The following table gives the energy above the bulk, minimum direct gap and mean nearest-neighbour distance of 8 sheets that contain titanium, as calculated with rev-vdW-DF2 in VASP.

| crystal | form | energy above the bulk (J/m²) | minimum direct gap (eV) | mean nearest-neighbour distance (Å) |
|---|---|---|---|---|
| TiGeO3 | single layer | 0.2 | 2.13 | 1.9280 |
| TiPbCl6 | single layer | 0.2 | 2.01 | 2.4178 |
| TiZnAs2S8 | single layer | 0.3 | 0.37 | 2.2250 |
| Ti2Tl2AsPSe10 | single layer | 0.3 | 1.01 | 2.4391 |
| Hf4TiSnS12 | 2 layers | 0.3 | 0.45 | 2.5017 |
| Hf2TiSe3S3 | single layer | 0.3 | 0.19 | 2.5279 |
| ZrHf2TiSe8 | single layer | 0.3 | 0.25 | 2.6118 |
| TiAsI | 2 layers | 0.4 | 0.25 | 2.6343 |

A tendency was apparent for the minimum direct gap to be smaller in crystals whose mean nearest-neighbour distance was larger. An exception to this tendency was Ti2Tl2AsPSe10: its mean nearest-neighbour distance was larger than that of TiZnAs2S8 (2.4391 Å against 2.2250 Å), yet its minimum direct gap was larger (1.01 eV against 0.37 eV). For TiPbCl6 and Ti2Tl2AsPSe10, the mean nearest-neighbour distance nearly coincided (2.4178 Å against 2.4391 Å), but the minimum direct gap did not (2.01 eV against 1.01 eV).